For 11 crystals that contain magnesium I calculated the band gaps with DD-r2SCANH, running the calculations in VASP 6.6.1. The results are in the table that follows. Before these calculations, I relaxed the crystal structures with HSE06. Unlike the other columns, the mean atomic mass follows from the formula alone.

| crystal | structure | mean atomic mass (u) | band gap (eV) |
|---|---|---|---|
| MgSiO3 | Cmcm | 20.1 | 8.911 |
| MgS | P4_2/mnm | 28.2 | 5.577 |
| Mg2SeS | P-4m2 | 39.9 | 4.734 |
| MgSe | zinc blende | 51.6 | 4.556 |
| MgZnS2 | P3m1 | 38.5 | 4.448 |
| MgCdS2 | P3m1 | 50.2 | 3.827 |
| Mg3CdSe4 | P-43m | 62.7 | 3.749 |
| MgCdSe2 | Cm | 73.7 | 3.124 |
| MgCd3Se4 | P-43m | 84.7 | 2.470 |
| MgHgS2 | P3m1 | 72.3 | 2.157 |
| MgCd2HgSe4 | I-42m | 95.7 | 1.903 |

The band gap ranges from 1.903 eV for MgCd2HgSe4 to 8.911 eV for MgSiO3. On the whole, the band gap is smaller where the mean atomic mass is higher, though not in every case. Compare Mg2SeS with MgZnS2. Although Mg2SeS has the higher mean atomic mass, 39.9 u against 38.5 u, its band gap of 4.734 eV is larger than that of MgZnS2, 4.448 eV.